This table collects the density, formation energy and mean nearest-neighbour distance of 11 crystals that contain niobium. The values come from PBEsol calculations carried out in Quantum ESPRESSO 7.5. Mean atomic mass is determined by the formula and was not calculated.

| crystal | structure | density (g/cm³) | formation energy (eV/atom) | mean atomic mass (u) | mean nearest-neighbour distance (Å) |
|---|---|---|---|---|---|
| TiNb | CsCl type | 6.987 | 0.069 | 70.39 | 2.79 |
| Nb15In | Pm-3m | 8.851 | -0.006 | 94.28 | 2.81 |
| TiNbMo2 | Heusler | 8.755 | -0.097 | 83.17 | 2.74 |
| TiTaNbAl5 | P4/mmm | 5.952 | -0.342 | 57.08 | 2.78 |
| Nb2C | Pnma | 7.945 | -0.572 | 65.94 | 2.17 |
| Nb4C3 | R-3m | 7.918 | -0.626 | 58.24 | 2.18 |
| Ti3NbSi8 | Pmm2 | 4.536 | -0.633 | 38.43 | 2.50 |
| HfTiTa4Nb2C8 | P-1 | 11.642 | -0.768 | 77.00 | 2.21 |
| Ti2NbVS8 | P2/m | 3.881 | -1.086 | 41.34 | 2.36 |
| ZrNbMoN3 | P2_1/m | 8.429 | -1.271 | 53.68 | 2.17 |
| K2TaNbO6 | Cm | 5.843 | -2.684 | 44.80 | 2.10 |

Crystals with a higher formation energy tend to have a larger mean nearest-neighbour distance as well. The trend does not hold for Nb2C against Ti2NbVS8. Although Nb2C has a higher formation energy, -0.572 eV/atom compared with -1.086 eV/atom, its mean nearest-neighbour distance of 2.17 Å is smaller than the 2.36 Å of Ti2NbVS8.